## Calculated mean nearest-neighbour distance and minimum direct gap of crystals that contain copper

The 7 crystals that contain copper in the table below were treated with r2SCAN in the unnamed plane-wave code, and their calculated mean nearest-neighbour distance and minimum direct gap are listed. It should be borne in mind that the mean atomic mass is determined by the formula and not by the calculations.

```
crystal,structure,mean nearest-neighbour distance (Å),mean atomic mass (u),minimum direct gap (eV)
Cs2AlCuCl6,Fm-3m,2.628,56.90,1.16
Al2CuAgTe4,I-42m,2.618,91.97,1.01
Na12CuAgHg2O8,Amm2,2.173,40.69,0.72
ScHfTiCuO6,R3,1.975,43.09,1.41
Cu2S,Pn-3m,2.125,53.05,1.66
Na12CuAgAu2O8,Amm2,2.119,40.38,1.80
InCuC2O6,R-3,1.471,29.84,0.66
```

- The largest mean nearest-neighbour distance in the table is that of Cs2AlCuCl6 (2.628 Å), and the smallest is that of InCuC2O6 (1.471 Å).
- In general, the mean nearest-neighbour distance tends to be larger where the mean atomic mass is higher.
- This tendency is not without exceptions. Al2CuAgTe4 has a higher mean atomic mass than Cs2AlCuCl6 (91.97 u against 56.90 u), yet its mean nearest-neighbour distance is smaller (2.618 Å against 2.628 Å).